Below are 6 films with (10-10) faces with their electron affinity and minimum direct gap, all calculated with PW91 using VASP. A separate method, PBE, was used to relax the structures first.

<table>
<tr><th>crystal</th><th>crystal structure</th><th>film</th><th>electron affinity (eV)</th><th>minimum direct gap (eV)</th></tr>
<tr><td>PbS(10-10)</td><td>P6_3mc</td><td>14.2 Å</td><td>4.263</td><td>0.6</td></tr>
<tr><td>AlN(10-10)</td><td>wurtzite</td><td>8.1 Å</td><td>3.188</td><td>2.6</td></tr>
<tr><td>SiC(10-10)</td><td>P6_3mc</td><td>10.7 Å, H-capped</td><td>2.456</td><td>2.6</td></tr>
<tr><td>SiGe3(10-10)</td><td>P6_3mc</td><td>7.0 Å, H-capped</td><td>3.624</td><td>1.1</td></tr>
<tr><td>GaIn5P6(10-10)</td><td>P31m</td><td>12.5 Å</td><td>4.083</td><td>1.2</td></tr>
<tr><td>Pb4SeS3(10-10)</td><td>R-3m</td><td>6.2 Å</td><td>4.354</td><td>0.3</td></tr>
</table>

As a tendency, the minimum direct gap is smaller where the electron affinity is larger. GaIn5P6(10-10) breaks this tendency: its electron affinity is larger than that of SiGe3(10-10) (4.083 eV against 3.624 eV), yet its minimum direct gap is larger (1.2 eV against 1.1 eV).